We have now completed r2SCAN calculations in VASP for 7 crystals with the Heusler structure that contain cobalt, and the table below gives the resulting maximum zone-centre phonon frequency without LO shift, lattice parameter a and net spin moment per atom for each of them.

```
crystal  max. phonon at Γ, no LO shift (cm⁻¹)   a (Å)  net moment per atom (μB)
FeCo2Si                                   333  5.6002                     1.499
MnCo2Ge                                   286  5.6873                     1.256
AlFeCo2                                   363  5.6558                     1.252
MnAlCo2                                   356  5.6614                     1.038
CrCo2Ge                                   275  5.6878                     1.001
TiCo2Ge                                   269  5.8057                     0.500
TiCo2Sn                                   234  6.0580                     0.500
```

Looking across the table, the net spin moment per atom and the lattice parameter a mostly move in opposite directions, so that a larger net spin moment per atom usually comes with a smaller lattice parameter a. Against this trend, MnCo2Ge combines a larger net spin moment per atom than AlFeCo2 (1.256 μB versus 1.252 μB) with a lattice parameter a that is larger (5.6873 Å versus 5.6558 Å).